Point defects in crystals that contain arsenic: maximum shift of a host atom, maximum gap near the Fermi level and outward shift of the neighbours

For 11 point defects in crystals that contain arsenic, the maximum shift of a host atom, maximum gap near the Fermi level and outward shift of the neighbours were computed at the PBE level in VASP and are listed here.

| crystal | crystal structure | defect | max. shift of a host atom (Å) | max. gap near the Fermi level (eV) | mean outward shift of neighbours (Å) |
|---|---|---|---|---|---|
| GaInAsP | P3m1 | Ga vacancy, cell of 35 atoms | 0.342 | 0.2 | -0.13 |
| AlGa5As3P3 | Pm | As vacancy (site 2 of 3), cell of 23 atoms | 0.596 | 0.3 | -0.17 |
| Al2GaSb2As | Pm | Al-on-Ga antisite (next to 3 As and 1 Sb), cell of 24 atoms | 0.013 | 0.5 | -0.01 |
| Ba2As2Se5 | P2_1 | As vacancy (site 4 of 4), cell of 35 atoms | 0.782 | 0.7 | 0.25 |
| AlInAsP | R3m | Al vacancy, cell of 27 atoms | 0.606 | 0.7 | -0.11 |
| Al6SbAs4P | P3m1 | P-on-Sb antisite, cell of 48 atoms | 0.214 | 0.8 | -0.20 |
| Al3As2P | I-4m2 | As-on-Al antisite (next to 4 As), cell of 30 atoms | 0.141 | 0.8 | 0.14 |
| AuAsO4 | C2/c | Au vacancy, cell of 35 atoms | 0.535 | 1.1 | -0.16 |
| Al5As3P2 | R3m | As-on-P antisite (site 1 of 2), cell of 40 atoms | 0.075 | 1.4 | 0.06 |
| Al5AsP4 | I-4 | As vacancy, cell of 39 atoms | 0.251 | 1.4 | -0.23 |
| Al3Ga2As2P3 | Imm2 | Ga-on-Al antisite (site 2 of 2), cell of 30 atoms | 0.010 | 1.5 | 0.01 |

Of the crystals in the table, the As vacancy in Ba2As2Se5 had the largest outward shift of the neighbours (0.25 Å) and the As vacancy in Al5AsP4 the smallest outward shift of the neighbours (-0.23 Å). Sorting the crystals by maximum shift of a host atom did not bring the outward shift of the neighbours into any clear order.